The following table holds 13 crystals of space group R-3c. For each of them the band gap and lattice parameter c were calculated with HSE06, and the program used was VASP 6.6.1.

| crystal | band gap (eV) | c (Å) |
|---|---|---|
| CdSiO3 | 4.4 | 12.417 |
| ScAlO3 | 5.8 | 12.457 |
| LaAlO3 | 5.5 | 13.068 |
| LaGaO3 | 5.5 | 13.325 |
| Ga2O3 | 4.6 | 13.460 |
| SrTiO3 | 3.4 | 13.497 |
| TaAgO3 | 3.4 | 13.760 |
| LaScO3 | 5.8 | 13.865 |
| In2O3 | 2.8 | 14.587 |
| LaAlS3 | 2.2 | 15.443 |
| LaAlSe3 | 1.3 | 16.077 |
| In2S3 | 1.5 | 17.665 |
| TlPbBr3 | 3.1 | 19.833 |

Averaged over the 9 crystals that contain oxygen, the band gap is 4.6 eV, compared with 2.0 eV for the remaining crystals. As a rule of thumb, a larger band gap goes with a smaller lattice parameter c in this table, with some exceptions. LaScO3 and CdSiO3 go against the tendency. Although the band gap of LaScO3 is larger (5.8 eV versus 4.4 eV), its lattice parameter c is larger than that of CdSiO3 (13.865 Å versus 12.417 Å).